**Band gaps of crystals of two elements**

The band gaps of 7 crystals of two elements are shown below. They were computed with ABINIT at the AM05 level. The calculations used structures relaxed beforehand with PBE+D3(BJ). Unlike the other values, the mean atomic mass follows directly from the formula.

```
crystal  structure  mean atomic mass (u)  band gap (eV)
WS2       P6_3/mmc                  82.7          0.866
MoS2      P6_3/mmc                  53.4          0.750
BP         WC type                  20.9          0.000
BP           P-6m2                  20.9          0.534
BP        P6_3/mmc                  20.9          0.000
BP        wurtzite                  20.9          0.806
BP            Fmm2                  20.9          0.000
```

Crystals with a larger band gap mostly have a higher mean atomic mass as well. BP (wurtzite) and MoS2 are an exception. BP (wurtzite) has the larger band gap (0.806 eV against 0.750 eV). Yet its mean atomic mass is lower, at 20.9 u against 53.4 u.